# Results for elemental crystals, density of states near the Fermi level and Fermi velocity

Below you'll find density of states near the Fermi level and Fermi velocity of 9 elemental crystals, as calculated with r2SCAN in Quantum ESPRESSO. Structures came from an earlier relaxation with PBE.

| crystal | structure | DOS within 0.2 eV of the Fermi level (states/eV per atom) | mean Fermi velocity (×10⁵ m/s) |
|---|---|---|---|
| Pd | P6_3/mmc | 2.150 | 2.31 |
| Hf | P6/mmm | 0.744 | 3.15 |
| Ru | bcc | 1.882 | 3.83 |
| Mn | bcc | 1.567 | 3.83 |
| Pd | bcc | 1.292 | 4.68 |
| Fe | bcc | 0.667 | 5.08 |
| W | bcc | 0.431 | 8.15 |
| Si | I4_1/amd | 0.333 | 13.38 |
| Ag | fcc | 0.262 | 14.63 |

Of all entries, Pd (P6_3/mmc) shows the highest density of states near the Fermi level, 2.150 states/eV per atom, and Ag the lowest, 0.262 states/eV per atom. In general, a higher Fermi velocity goes with a lower density of states near the Fermi level in this table. An exception shows up with Ru, whose Fermi velocity of 3.83 ×10⁵ m/s is higher than that of Hf (3.15 ×10⁵ m/s). Its density of states near the Fermi level, 1.882 states/eV per atom, is nonetheless higher than the 0.744 states/eV per atom of Hf.